Density and formation energy in crystals of space group P4/mmm that contain silicon

Calculated with PBEsol in VASP: density and formation energy of 12 crystals of space group P4/mmm that contain silicon.

```
crystal     density (g/cm³)  formation energy (eV/atom)
Ti2VSi                 5.10                      -0.460
CoRuSi4                5.55                      -0.455
Cr5AlSi4               5.57                      -0.110
La2MgSiO6              6.48                      -3.181
CoSiGe                 6.54                      -0.383
CoPtSi4                7.20                      -0.562
VWSi4                  7.42                      -0.498
NbWSi4                 7.76                      -0.514
HfSiO4                 8.02                      -2.528
TiSiPb2O6              8.72                      -2.191
TaWSi4                 9.52                      -0.482
Hf2Co4SiGe            11.22                      -0.412
```

11.22 g/cm³ for Hf2Co4SiGe is the highest density listed. The lowest is 5.10 g/cm³, for Ti2VSi. Across these crystals, density does not follow formation energy in any clear way. Only one element changes in the series VWSi4 7.42 g/cm³, NbWSi4 7.76 g/cm³, TaWSi4 9.52 g/cm³. The density rises at every step down the group.